This table covers 8 point defects in crystals that contain oxygen. It gives their maximum atomic spin moment and maximum gap near the Fermi level, calculated with AK13. The program was VASP. Before these calculations, the structures were relaxed with r2SCAN.

| crystal | crystal structure | defect | max. spin moment of an atom (μB) | max. gap near the Fermi level (eV) |
|---|---|---|---|---|
| AlCuO2 | P6_3/mmc | P-doped, cell of 32 atoms | 0.31 | 1.62 |
| HfO2 | Pca2_1 | H-doped, cell of 24 atoms | 0.25 | 3.06 |
| InGaZnO4 | R3m | Au-doped, cell of 28 atoms | 0.86 | 0.77 |
| LiNbO3 | R3c | Hf-doped, cell of 40 atoms | 0.48 | 2.92 |
| Al2O3 | R-3c | Li-doped, cell of 40 atoms | 0.25 | 7.64 |
| Mn3WO6 | R-3 | Mo-doped, cell of 40 atoms | 4.58 | 0.76 |
| SiO2 | P3_221 | 16.7% Au | 0.27 | 3.98 |
| BaTiO3 | P4mm | 25% Mg | 0.18 | 2.65 |

In most cases a larger maximum gap near the Fermi level goes with a smaller maximum atomic spin moment. This is a tendency, not a law. An exception: SiO2 with 16.7% Au has a larger maximum gap near the Fermi level than BaTiO3 with 25% Mg (3.98 eV against 2.65 eV). Its maximum atomic spin moment is larger all the same (0.27 μB against 0.18 μB). Compare Au-doped InGaZnO4 and Mo-doped Mn3WO6. Maximum gap near the Fermi level: 0.77 eV and 0.76 eV. Maximum atomic spin moment: 0.86 μB and 4.58 μB. Similar maximum gap near the Fermi level, different maximum atomic spin moment. Mo-doped Mn3WO6 has the largest maximum atomic spin moment in the table, 4.58 μB. BaTiO3 with 25% Mg has the smallest maximum atomic spin moment, 0.18 μB.